I used VASP with r2SCAN to calculate the mean nearest-neighbour distance, surface energy and ionisation energy for 8 films with (11-20) faces. The table gives the values I obtained.

```
crystal	crystal structure	film	mean nearest-neighbour distance (Å)	surface energy (J/m²)	ionisation energy (eV)
SrZrPI(11-20)	R3m	8.1 Å	2.74	0.62	2.272
SbAs(11-20)	R3m	10.1 Å	2.62	0.52	4.823
InSb(11-20)	wurtzite	9.2 Å	2.82	0.38	4.989
AlGeP(11-20)	P3m1	7.8 Å	2.35	1.07	5.285
AlInAs2(11-20)	R3m	6.3 Å	2.49	0.71	5.417
InP(11-20)	wurtzite	6.3 Å	2.53	0.70	5.697
AlP(11-20)	wurtzite	11.6 Å	2.33	0.95	6.021
AlInO3(11-20)	R3c	10.3 Å	1.91	1.51	6.816
```

The ionisation energy ranges from 2.272 eV for SrZrPI(11-20) to 6.816 eV for AlInO3(11-20). Crystals with a higher ionisation energy mostly have a smaller mean nearest-neighbour distance, though this is a tendency and not a strict rule.

I noticed at least one case that does not fit. With 5.697 eV, the ionisation energy of InP(11-20) is higher than the 5.285 eV of AlGeP(11-20), but the mean nearest-neighbour distance of InP(11-20) is larger, at 2.53 Å against 2.35 Å. The 4 crystals that contain aluminium have a mean ionisation energy of 5.885 eV, while the others have a mean of 4.445 eV.